Surface energy, mean nearest-neighbour distance and band gap in films with (001) faces that contain chlorine

The surface energy, mean nearest-neighbour distance and band gap of 6 films with (001) faces that contain chlorine were calculated with PBE, using GPAW 26.7.0, and are collected in the table.

| crystal | crystal structure | film | surface energy (J/m²) | mean nearest-neighbour distance (Å) | band gap (eV) |
|---|---|---|---|---|---|
| V2Cl(001) | C222 | 5.7 Å | 3.790 | 2.3878 | 0.0 |
| CdSbS2Cl(001) | Pnma | 12.8 Å | 0.209 | 2.5076 | 0.9 |
| AgCl(001) | rock salt | 14.0 Å | 0.123 | 2.7837 | 1.0 |
| CsCl(001) | rock salt | 7.1 Å | 0.084 | 3.4521 | 4.6 |
| NaCl(001) | rock salt | 8.4 Å | 0.142 | 2.8138 | 5.0 |
| LiCl(001) | rock salt | 12.9 Å | 0.118 | 2.5241 | 5.9 |

For the majority of entries, a higher surface energy is accompanied by a smaller mean nearest-neighbour distance. Comparing NaCl(001) with LiCl(001) gives a counterexample. The surface energy of NaCl(001) (0.142 J/m²) exceeds that of LiCl(001) (0.118 J/m²), while the mean nearest-neighbour distance of NaCl(001) (2.8138 Å) is larger than that of LiCl(001) (2.5241 Å). Among the entries, the largest mean nearest-neighbour distance belongs to CsCl(001), at 3.4521 Å, and the smallest to V2Cl(001), at 2.3878 Å.